**Point defects in crystals that contain platinum: outward shift of the neighbours, density of states near the Fermi level and defect formation energy**

So what's in the table: 9 point defects in crystals that contain platinum, with outward shift of the neighbours, density of states near the Fermi level and defect formation energy for each, worked out using rev-vdW-DF2 in VASP 6.6.1.

```
crystal,crystal structure,defect,mean outward shift of neighbours (Å),DOS within 0.4 eV of the Fermi level (states/eV per atom),defect formation energy (eV)
Pt3Se4S2,C2/m,"Pt-on-S antisite, cell of 27 atoms",-0.108,0.238,0.92
Pt2TeSeS2,P3m1,"S-on-Pt antisite (next to 3 S and 3 Se), cell of 24 atoms",0.131,0.273,1.77
PtSnSe4,P2/m,"Pt vacancy, cell of 23 atoms",0.096,0.314,2.58
TiPtSe2S2,P-3m1,"Ti vacancy, cell of 23 atoms",0.141,0.319,5.89
Pt2Se3S,P3m1,"S vacancy, cell of 23 atoms",0.062,0.326,1.96
PtTeSe,P3m1,"Pt-on-Te antisite, cell of 27 atoms",-0.152,0.327,0.91
PtSeS,P3m1,"Pt vacancy (next to 6 S), cell of 35 atoms",0.139,0.354,3.48
PtMoTe4,P-6m2,"Pt-on-Te antisite (next to 3 Mo), cell of 24 atoms",-0.086,0.549,2.31
NiPtS2,R3m,"Pt vacancy, cell of 27 atoms",-0.201,0.603,1.58
```

The range of outward shift of the neighbours runs from -0.201 Å for the Pt vacancy in NiPtS2 up to 0.141 Å for the Ti vacancy in TiPtSe2S2. There's a general trend here: the higher the defect formation energy, the larger the outward shift of the neighbours, more or less. It doesn't hold for the Pt-on-Te antisite in PtMoTe4 compared with the S-on-Pt antisite in Pt2TeSeS2. Its defect formation energy is higher (2.31 eV against 1.77 eV), yet its outward shift of the neighbours, at -0.086 Å, is smaller than that of the S-on-Pt antisite in Pt2TeSeS2, at 0.131 Å. A note on the defects: they are neutral, and the energies assume atoms are exchanged with the pure elements.